**Crystals of space group I4_1/amd that contain nitrogen: minimum optical phonon frequency, maximum zone-centre phonon frequency without LO shift and lattice parameter a**

The following table collects calculated minimum optical phonon frequency, maximum zone-centre phonon frequency without LO shift and lattice parameter a for 12 crystals of space group I4_1/amd that contain nitrogen. We obtain them with PET-OMAD-S in UPET.

```
crystal  min. optical phonon at Γ (cm⁻¹)  max. phonon at Γ, no LO shift (cm⁻¹)  a (Å)
Ti2N                              212.12                                655.03   4.10
ScInN2                            144.04                                511.69   4.59
ZrHfN2                            134.47                                529.82   4.52
MgHfN2                            131.76                                557.22   4.41
YScN2                             105.57                                490.86   4.69
BaLi4N2                            57.23                                676.71   3.82
HfZnN2                            -95.04                                556.67   4.36
TiTaN2                           -114.18                                582.13   4.30
ZrNbN2                           -145.39                                548.03   4.47
HfNbN2                           -165.47                                563.16   4.44
CaHfN2                           -169.48                                545.39   4.62
NbSiN2                           -418.53                                695.07   4.31
```

The lattice parameter a ranges from 3.82 Å for BaLi4N2 to 4.69 Å for YScN2. Crystals with a higher maximum zone-centre phonon frequency without LO shift mostly have a smaller lattice parameter a. The tendency does not hold for HfNbN2 and HfZnN2. Although HfNbN2 has a higher maximum zone-centre phonon frequency without LO shift (563.16 cm⁻¹ against 556.67 cm⁻¹), its lattice parameter a is larger than that of HfZnN2 (4.44 Å against 4.36 Å). We write imaginary phonon frequencies as negative values in the table. When one appears, the structure is not stable in the form shown.